**Computed transverse speed of sound, elastic constant C44, bulk modulus and formation energy for crystals that contain aluminium**

For 12 crystals that contain aluminium, the table gives the transverse speed of sound, elastic constant C44, bulk modulus and formation energy. These are calculated values, obtained with PBEsol in the unnamed plane-wave code. One caution: calculations of this type do not show which of these crystals can be made, and some of them exist only on paper.

```
crystal        structure  transverse speed of sound (km/s)  C44 (GPa)  bulk modulus (GPa)  formation energy (eV/atom)
AlGaBiAs            P3m1                             2.079       21.8               52.25                       -0.08
AlGaIn2Se6         P-6m2                             1.892       29.1               64.78                       -0.46
Al3GaCd4As4S4        R3m                             2.504       24.2               66.01                       -0.55
Al3InBAs5            R3m                             2.881       33.2               72.90                       -0.14
Sc3Al3Ga2Pt        P-62m                             3.673       97.8              109.84                       -0.88
Ti2AlCu           P4/mmm                             3.495      106.4              130.71                       -0.25
Zr4Al2CN           P-3m1                             4.141      106.5              139.35                       -0.96
Sr2NbAlO6         P4/mmm                             4.577      109.5              176.79                       -3.05
Al3CoNiRu           P4mm                             4.038      126.4              191.70                       -0.65
TaAlN2              P3m1                             2.972       46.3              214.31                       -0.96
AlWCN               P3m1                             2.848       32.0              221.20                       -0.25
AlCuIrRu            P4mm                             2.861      183.1              232.83                       -0.17
```

The elastic constant C44 spans from 21.8 GPa for AlGaBiAs to 183.1 GPa for AlCuIrRu. The transverse speed of sound and the elastic constant C44 tend to move in the same direction here, so crystals with a higher transverse speed of sound generally have a higher elastic constant C44. The trend does not hold for Sc3Al3Ga2Pt and AlCuIrRu. With 3.673 km/s against 2.861 km/s, Sc3Al3Ga2Pt has the higher transverse speed of sound, and still its elastic constant C44, at 97.8 GPa, is lower than that of AlCuIrRu, at 183.1 GPa. The transverse speed of sound of Al3InBAs5 (2.881 km/s) is close to that of AlCuIrRu (2.861 km/s), yet their elastic constant C44 differs clearly, at 33.2 GPa and 183.1 GPa.